**Crystals of space group P-4m2: formation energy, volume per atom and band gap**

We report calculated formation energy, volume per atom and band gap for 14 crystals of space group P-4m2. Calculations used PBE+D3 in CP2K. The mean atomic mass column is obtained from composition alone, not from the calculations.

| crystal | formation energy (eV/atom) | volume per atom (Å³) | band gap (eV) | mean atomic mass (u) |
|---|---|---|---|---|
| Ca4Te3Se | -1.5037 | 36.383 | 2.35 | 77.76 |
| AlGaIn2Sb4 | -0.1288 | 32.738 | 0.00 | 101.67 |
| In2SbAs | -0.1740 | 32.480 | 0.00 | 106.58 |
| Mg4Te3Se | -0.9104 | 31.969 | 2.08 | 69.87 |
| GaIn3Sb2As2 | -0.1762 | 30.957 | 0.00 | 100.94 |
| In2SbP | -0.1519 | 30.830 | 0.00 | 95.59 |
| SiGeSn2 | 0.1172 | 28.783 | 0.00 | 84.53 |
| GaInAs2 | -0.2929 | 26.277 | 0.00 | 83.60 |
| LiAlBr4 | -1.1931 | 25.072 | 0.55 | 58.92 |
| Mg2CdAs2 | -0.3803 | 21.907 | 0.00 | 62.17 |
| Mg2CdAsP | -0.3643 | 20.929 | 0.00 | 53.38 |
| In2PN | 0.0054 | 20.676 | 0.00 | 68.66 |
| LiAlCl4 | -1.4473 | 20.122 | 1.63 | 29.29 |
| CdSnN2 | 0.2379 | 16.126 | 0.00 | 64.78 |

Ca4Te3Se has the largest volume per atom in the table (36.383 Å³), and CdSnN2 has the smallest volume per atom (16.126 Å³). A higher mean atomic mass is mostly accompanied by a larger volume per atom. GaIn3Sb2As2 deviates from this trend: its mean atomic mass (100.94 u) exceeds that of Ca4Te3Se (77.76 u), yet its volume per atom (30.957 Å³) is smaller than that of Ca4Te3Se (36.383 Å³). Another exception concerns SiGeSn2 and Mg4Te3Se. Although SiGeSn2 has the higher mean atomic mass of the two (84.53 u against 69.87 u), the volume per atom of SiGeSn2 is smaller (28.783 Å³ against 31.969 Å³). Despite similar mean atomic mass (69.87 u for Mg4Te3Se, 68.66 u for In2PN), the volume per atom differs markedly: 31.969 Å³ against 20.676 Å³. Averaged over the 3 crystals that contain cadmium, the volume per atom is 19.654 Å³. The other crystals average 28.753 Å³.